Calculated maximum atomic spin moment and work function of films that contain chromium

The calculations covered 6 films that contain chromium. They were done in SIESTA with WC. The table records the maximum atomic spin moment and work function for each. We did not relax the structures here. That had been done earlier with PBEsol.

```
crystal         crystal structure    film  max. spin moment of an atom (μB)  work function (eV)
CrPtTe2(11-20)              P-3m1   4.2 Å                               3.2                4.48
CrN(110)                rock salt   4.3 Å                               2.5                4.54
CrCdSe2(11-20)                R3m   6.2 Å                               4.1                4.58
CrAlCo2(110)              Heusler   4.0 Å                               0.0                4.75
CrSb(10-10)             NiAs type  10.3 Å                               3.4                4.78
CrCuS2(11-20)                 R3m   3.5 Å                               2.9                4.86
```

We looked for a link between work function and maximum atomic spin moment. The table showed none that was clear.